Crystals of space group P-62m: mean nearest-neighbour distance, elastic constant C33 and elastic constant C12

The values in the following table, the mean nearest-neighbour distance, elastic constant C33 and elastic constant C12 of 13 crystals of space group P-62m, were obtained from PET-OMAD-S calculations in UPET.

| crystal | mean nearest-neighbour distance (Å) | C33 (GPa) | C12 (GPa) |
|---|---|---|---|
| NaCaP | 2.88 | 95.96 | 25.2 |
| Mg4PI5 | 2.67 | 55.45 | 25.6 |
| BaBr2 | 3.27 | 41.73 | 27.4 |
| BaCl2 | 3.11 | 53.00 | 31.2 |
| YAgSn | 2.91 | 126.29 | 47.6 |
| CaHgAs | 2.91 | 87.67 | 57.4 |
| Hf3As2S3 | 2.56 | 141.11 | 99.7 |
| Re3Bi2S3 | 2.47 | 78.65 | 149.6 |
| PdMoGe | 2.49 | 278.42 | 155.8 |
| Re3Sb2S3 | 2.47 | 145.67 | 180.0 |
| Re3As2S3 | 2.43 | 220.20 | 187.8 |
| Re3P2S3 | 2.36 | 233.28 | 194.6 |
| TiPt6Si2 | 2.47 | 210.79 | 244.7 |

The mean nearest-neighbour distance and the elastic constant C12 largely run against each other: a larger mean nearest-neighbour distance usually comes with a lower elastic constant C12. Not every pair fits, however. Compared with NaCaP, BaCl2 has the larger mean nearest-neighbour distance, 3.11 Å against 2.88 Å, and still its elastic constant C12 of 31.2 GPa is higher than the 25.2 GPa of NaCaP.

YAgSn and Mg4PI5 also go against the tendency. With 2.91 Å for YAgSn and 2.67 Å for Mg4PI5, YAgSn has the larger mean nearest-neighbour distance, and yet its elastic constant C12 of 47.6 GPa is higher than that of Mg4PI5 at 25.6 GPa. Although the mean nearest-neighbour distance of PdMoGe (2.49 Å) is close to that of TiPt6Si2 (2.47 Å), their elastic constants C12 differ clearly: 155.8 GPa against 244.7 GPa.